For 12 crystals with the rock-salt structure, the minimum direct gaps listed in the table are results of calculations carried out with Elk at the PBEsol level. All crystals were first relaxed at the r2SCAN level, and these structures were then used throughout. Mean atomic masses are included for reference and follow from the formulas rather than from any calculation.

```
crystal  minimum direct gap (eV)  mean atomic mass (u)
SrO                         3.30                    52
GeTe                        0.32                   100
CaO                         3.93                    28
RbBr                        4.14                    83
LiBr                        4.87                    43
SrSe                        2.71                    83
CaSe                        2.90                    60
CaTe                        2.57                    84
AgBr                        2.37                    94
MgO                         4.76                    20
GaN                         2.77                    42
NaBr                        4.05                    51
```

GeTe has the smallest minimum direct gap in the table, 0.32 eV, whereas that of LiBr, 4.87 eV, is the largest. On the whole, the mean atomic mass and the minimum direct gap move in opposite directions: where the mean atomic mass is higher, the minimum direct gap is usually smaller. One departure from the trend concerns RbBr and GaN. Although the mean atomic mass of RbBr is higher, at 83 u compared with 42 u, its minimum direct gap is larger, 4.14 eV against 2.77 eV. Replacing one element by the next heavier member of its group, as in MgO 4.76 eV, CaO 3.93 eV, SrO 3.30 eV, lowers the minimum direct gap each time.